Calculated volume per atom and longitudinal speed of sound of crystals that contain beryllium

For 10 crystals that contain beryllium I computed the volume per atom and longitudinal speed of sound with PBE. The calculations were carried out in VASP 6.6.1, and the table summarizes the results.

```
crystal,volume per atom (Å³),longitudinal speed of sound (km/s)
BeGeAs2 (I-42d),20.33,5.413
ZnBeCdS3 (P3m1),20.02,5.150
NaBeAs (P6_3/mmc),19.12,5.352
Be3HgSeS3 (P3m1),17.73,4.995
ZnBeS2 (I-42d),17.10,6.515
TiBeCo2 (Heusler),10.87,7.033
Be5Au (F-43m),9.52,6.508
MgBeO2 (Cm),9.45,8.911
Be5Pt (F-43m),8.89,7.132
MgBe3O4 (I-42m),8.14,10.295
```

Of the crystals in the table, MgBe3O4 has the highest longitudinal speed of sound, 10.295 km/s, and Be3HgSeS3 has the lowest, 4.995 km/s. I observe a general tendency for the volume per atom to be smaller in crystals whose longitudinal speed of sound is higher, with some exceptions. I find a departure from this tendency in BeGeAs2 and Be3HgSeS3. The longitudinal speed of sound is 5.413 km/s for BeGeAs2 and 4.995 km/s for Be3HgSeS3, so it is higher for BeGeAs2, yet the volume per atom of BeGeAs2, 20.33 Å³, is larger than the 17.73 Å³ of Be3HgSeS3. I find a mean longitudinal speed of sound of 5.553 km/s for the 3 crystals that contain sulfur, and of 7.235 km/s for the rest. A similar longitudinal speed of sound does not imply a similar volume per atom here. The longitudinal speed of sound of ZnBeS2 is 6.515 km/s and that of Be5Au is 6.508 km/s, but their volumes per atom are 17.10 Å³ and 9.52 Å³.

Calculations with PBE usually overestimate volumes by a small amount, which leads to slightly underestimated densities.